Calculated values (WC, ABINIT 10.8.3) of the density and volume per atom for 8 crystals of two elements follow.

\begin{tabular}{lrrr}
\hline
crystal & structure & density (g/cm³) & volume per atom (Å³) \\
\hline
TaC & rock salt & 14.6 & 10.98 \\
PtTe & WC type & 12.2 & 21.99 \\
ZrRu & CsCl type & 9.4 & 16.97 \\
WO3 & ReO3 type & 7.0 & 13.79 \\
InTe & rock salt & 6.9 & 29.22 \\
TiTe2 & CdI2 type & 6.5 & 25.61 \\
TiSi2 & P6/mmm & 4.2 & 13.83 \\
SiC & wurtzite & 3.2 & 10.32 \\
\hline
\end{tabular}

Volume per atom ranges from 10.32 Å³ for SiC to 29.22 Å³ for InTe. Sorting by density gives no recognisable order in volume per atom. Rule: density = mean atomic mass / volume per atom. For u and Å³, the factor 1.6605 converts the result to g/cm³. The density hardly separates WO3 (7.0 g/cm³) from InTe (6.9 g/cm³). Their volume per atom does: 13.79 Å³ against 29.22 Å³.